**Calculated mean nearest-neighbour distance, density of states near the Fermi level and work function of films with (100) faces that contain gold**

The table below lists mean nearest-neighbour distance, density of states near the Fermi level and work function for 12 films with (100) faces that contain gold. All values were calculated at the PBEsol level with the unnamed plane-wave code.

```
crystal          crystal structure                    film  mean nearest-neighbour distance (Å)  DOS within 0.2 eV of the Fermi level (states/eV per atom)  work function (eV)
LaCuAuGe2(100)               I-4m2                   8.5 Å                                 2.61                                                      0.445                3.98
Cu2AuSn3(100)                 C2/m                  10.9 Å                                 2.62                                                      0.429                4.39
CuAuSn8(100)                  C222                  12.9 Å                                 2.70                                                      0.476                4.25
CuAu5Sn6(100)                 C2/m                  13.2 Å                                 2.73                                                      0.439                4.66
AuSn2Sb2(100)                 Aea2                   6.6 Å                                 2.74                                                      0.590                4.27
SrZnAu5(100)                 I-4m2                   3.6 Å                                 2.77                                                      0.358                4.89
Nb8Au(100)                  I4/mmm                  19.3 Å                                 2.77                                                      1.054                3.92
NiAg4AuSn2(100)                  –  9 Å, Au at the surface                                 2.77                                                      0.435                4.78
InAu3BiSb(100)              P2_1/m                  14.8 Å                                 2.78                                                      0.404                4.22
Ag8Au(100)                  I4/mmm                   8.6 Å                                 2.80                                                      0.318                4.27
Hf10Au2Pd3(100)                  –  8 Å, Au at the surface                                 2.81                                                      0.904                3.64
AgAu3(100)                  I4/mmm                   4.1 Å                                 2.82                                                      0.309                5.12
```

A higher density of states near the Fermi level mostly goes with a smaller work function in this set. The tendency does not hold for NiAg4AuSn2(100) compared with Ag8Au(100). With a higher density of states near the Fermi level (0.435 states/eV per atom, against 0.318 states/eV per atom for Ag8Au(100)), NiAg4AuSn2(100) has a larger work function, 4.78 eV against 4.27 eV. Of the crystals listed, Nb8Au(100) has the highest density of states near the Fermi level, at 1.054 states/eV per atom, and AgAu3(100) the lowest, at 0.309 states/eV per atom.